Computed density and volume per atom of crystals of three elements

The density and volume per atom of 14 crystals of three elements were calculated with rigid-ion Morse in LAMMPS 22 Jul 2025 and are gathered in the table that follows. No calculation lies behind the mean atomic mass, which is determined by the composition given in the formula.

| crystal | mean atomic mass (u) | density (g/cm³) | volume per atom (Å³) |
|---|---|---|---|
| MnSnO3 (R3c) | 44.33 | 6.23 | 11.808 |
| LiCuO (I4/mmm) | 28.83 | 4.04 | 11.842 |
| ZnSiO3 (Ibam) | 28.29 | 3.34 | 14.058 |
| BaSiO3 (P2_12_12_1) | 42.68 | 4.31 | 16.461 |
| SiSn3O8 (P-4m2) | 42.68 | 2.77 | 25.561 |
| ZrTi3O8 (P-4m2) | 30.23 | 4.11 | 12.215 |
| ZrGeO4 (I4_1/a) | 37.98 | 5.99 | 10.536 |
| Si3GeO8 (P3m1) | 23.74 | 2.20 | 17.938 |
| ZrSiO4 (Cmc2_1) | 30.55 | 2.08 | 24.371 |
| Mg2Zr3O8 (P6_3mc) | 34.64 | 4.51 | 12.755 |
| Zr2TiO6 (Immm) | 36.26 | 5.63 | 10.702 |
| ZrSnO4 (Pmma) | 45.66 | 6.11 | 12.416 |
| ZnSnO3 (R-3) | 46.42 | 6.87 | 11.221 |
| TiSiO4 (Pmmm) | 23.32 | 4.12 | 9.391 |

- On the whole, the density runs against the volume per atom. Where the volume per atom is larger, the density is usually lower.
- Compare ZrSnO4 with TiSiO4. The former has the larger volume per atom, 12.416 Å³ against 9.391 Å³, but its density is higher, 6.11 g/cm³ against 4.12 g/cm³.
- The higher density of ZrSnO4 comes entirely from its heavier atoms. Their mean mass of 45.66 u, compared with 23.32 u for TiSiO4, more than makes up for the larger volume each atom occupies.
- The largest volume per atom in the set belongs to SiSn3O8 (25.561 Å³), and the smallest belongs to TiSiO4 (9.391 Å³).
- The crystals ZrTi3O8 and ZrSnO4 have nearly the same volume per atom, 12.215 Å³ and 12.416 Å³, but their density differs clearly, at 4.11 g/cm³ and 6.11 g/cm³.